The following table holds the transverse speed of sound and volume per atom of 7 crystals that contain indium. Each value was obtained from a WC calculation in SIESTA.

| crystal | transverse speed of sound (km/s) | volume per atom (Å³) |
|---|---|---|
| Al2InF9 (P-3m1) | 3.877 | 13.852 |
| Al3InP4 (P-43m) | 3.691 | 21.896 |
| GaInP2 (P-4m2) | 2.964 | 23.113 |
| InP (zinc blende) | 2.603 | 25.887 |
| In2AsP (P3m1) | 2.355 | 27.120 |
| AlIn2SbAs2 (Imm2) | 2.333 | 28.842 |
| GaInAg2Te4 (I-4) | 1.603 | 32.137 |

The volume per atom ranges from 13.852 Å³ for Al2InF9 to 32.137 Å³ for GaInAg2Te4. Ranking the crystals by transverse speed of sound reverses their ranking by volume per atom exactly. Of the crystals in the table, 3 contain aluminium. Their volume per atom averages 21.530 Å³, against 27.064 Å³ for the others.